### Calculated elastic constant C11, longitudinal speed of sound, density and elastic constant C33 of crystals of three elements

Calculations with MACE-MPA-0 in MACE yield the elastic constant C11, longitudinal speed of sound, density and elastic constant C33 of 12 crystals of three elements, which the table collects.

```json
[
  {"crystal": "Cu2SnBi", "structure": "P-6m2", "C11 (GPa)": 89.53, "longitudinal speed of sound (km/s)": 3.179, "density (g/cm³)": 9.159, "C33 (GPa)": 99.3},
  {"crystal": "CaHfAs2", "structure": "R-3m", "C11 (GPa)": 136.23, "longitudinal speed of sound (km/s)": 4.556, "density (g/cm³)": 6.678, "C33 (GPa)": 124.9},
  {"crystal": "LuZrHf2", "structure": "P-6m2", "C11 (GPa)": 138.61, "longitudinal speed of sound (km/s)": 3.524, "density (g/cm³)": 10.743, "C33 (GPa)": 135.1},
  {"crystal": "GaB3As4", "structure": "P3m1", "C11 (GPa)": 156.79, "longitudinal speed of sound (km/s)": 5.611, "density (g/cm³)": 5.260, "C33 (GPa)": 195.8},
  {"crystal": "GaNi7P2", "structure": "I4/mmm", "C11 (GPa)": 258.76, "longitudinal speed of sound (km/s)": 6.053, "density (g/cm³)": 7.629, "C33 (GPa)": 249.3},
  {"crystal": "NaInO", "structure": "P4/mmm", "C11 (GPa)": 86.03, "longitudinal speed of sound (km/s)": 4.692, "density (g/cm³)": 5.087, "C33 (GPa)": 251.0},
  {"crystal": "TiAlN2", "structure": "P4/mmm", "C11 (GPa)": 458.39, "longitudinal speed of sound (km/s)": 9.568, "density (g/cm³)": 4.663, "C33 (GPa)": 354.8},
  {"crystal": "Nb6CN2", "structure": "P-3m1", "C11 (GPa)": 399.45, "longitudinal speed of sound (km/s)": 6.557, "density (g/cm³)": 8.001, "C33 (GPa)": 363.4},
  {"crystal": "Ru6Si2Ge", "structure": "P-62m", "C11 (GPa)": 334.43, "longitudinal speed of sound (km/s)": 6.152, "density (g/cm³)": 9.746, "C33 (GPa)": 389.9},
  {"crystal": "GaCuO2", "structure": "P6_3/mmc", "C11 (GPa)": 190.61, "longitudinal speed of sound (km/s)": 5.764, "density (g/cm³)": 5.978, "C33 (GPa)": 394.7},
  {"crystal": "Ta2MoSi6", "structure": "I4/mmm", "C11 (GPa)": 327.73, "longitudinal speed of sound (km/s)": 6.964, "density (g/cm³)": 8.184, "C33 (GPa)": 512.5},
  {"crystal": "ZrTaN2", "structure": "P-6m2", "C11 (GPa)": 515.68, "longitudinal speed of sound (km/s)": 6.713, "density (g/cm³)": 10.968, "C33 (GPa)": 517.0}
]
```

The table shows no clear relation between elastic constant C11 and density. Of the crystals in the table, ZrTaN2 has the highest density, 10.968 g/cm³, and TiAlN2 the lowest density, 4.663 g/cm³. CaHfAs2 and LuZrHf2 have nearly the same elastic constant C11, 136.23 GPa and 138.61 GPa, but clearly different density: 6.678 g/cm³ against 10.743 g/cm³.